Here we compare band gap on the k-point mesh and maximum atomic spin moment for 10 crystals that contain oxygen. The values come from calculations with r2SCAN, run in VASP. Structure relaxation was done separately, with PBE+U. Gaps under 0.1 eV are given as zero. Mean atomic mass needs no calculation. The formula alone gives it.

```
crystal	structure	gap on the k-point mesh (eV)	max. spin moment of an atom (μB)	mean atomic mass (u)
NaCo4BiO7	Cmc2_1	0.00	2.6	44.59
Sc2Cr4O9	Pbam	1.44	2.9	29.46
VCoOF5	P3_1	0.72	2.8	27.61
LiV4Ag3O12	Cm	1.57	0.0	36.32
Cr11AgO17	R3m	0.00	3.4	32.82
Na11Li3Mn2O9	P3	0.78	4.4	21.10
V5Bi3O14	Cm	0.00	1.4	50.26
CsMnFeO4	Cm	0.54	3.9	43.96
GaCd2NiO5	Ima2	0.00	1.1	48.14
SrCo3Ir4O12	Im-3	0.00	2.3	61.26
```

Mean atomic mass and band gap on the k-point mesh tend to move in opposite directions. Where the mean atomic mass is higher, the band gap on the k-point mesh is mostly smaller. Not every crystal fits. LiV4Ag3O12 has a higher mean atomic mass than VCoOF5 (36.32 u against 27.61 u), but a larger band gap on the k-point mesh (1.57 eV against 0.72 eV).